**Calculated mean nearest-neighbour distance, formation energy and band gap of crystals that contain hydrogen**

The values in the table come from PBEsol calculations in SIESTA 5.4.2 and give the mean nearest-neighbour distance, formation energy and band gap of 15 crystals that contain hydrogen. The mean atomic mass in the table is not a result of the calculations but follows from the formula.

| crystal | mean nearest-neighbour distance (Å) | formation energy (eV/atom) | mean atomic mass (u) | band gap (eV) |
|---|---|---|---|---|
| NaLi3H4 (Pmmm) | 2.048 | -0.40 | 6.0 | 3.13 |
| MgH2 (Pbcn) | 1.910 | -0.26 | 8.8 | 3.39 |
| SrMg2FeH8 (P-3m1) | 1.771 | -0.53 | 16.7 | 1.55 |
| Ca2CdH6 (I4/mmm) | 2.067 | -0.39 | 22.1 | 0.00 |
| YHF2 (P4/mmm) | 2.141 | -2.91 | 32.0 | 3.82 |
| CsHSO4 (P2_1/c) | 1.577 | -1.64 | 32.9 | 5.72 |
| CsCaH3 (cubic perovskite) | 2.462 | -0.57 | 35.2 | 2.90 |
| ZrTiH2 (Pmmm) | 1.907 | -0.51 | 35.3 | 0.00 |
| HfTiH4 (P4/nmm) | 1.953 | -0.67 | 38.4 | 0.00 |
| AlTlH4 (I4/mcm) | 1.913 | 0.05 | 39.2 | 0.00 |
| In2H2Cl3F (Fmmm) | 2.163 | -0.85 | 44.6 | 0.00 |
| ZrHfH4 (C2/m) | 2.033 | -0.72 | 45.6 | 0.00 |
| LuH2Cl (P6/mmm) | 2.225 | -1.22 | 53.1 | 0.00 |
| CdPbH4 (P4/mmm) | 2.243 | 0.38 | 53.9 | 0.00 |
| Ag2HCl (R-3m) | 2.336 | -0.14 | 63.0 | 0.23 |

Comparing the formation energy with the band gap, we see no consistent pattern in this table.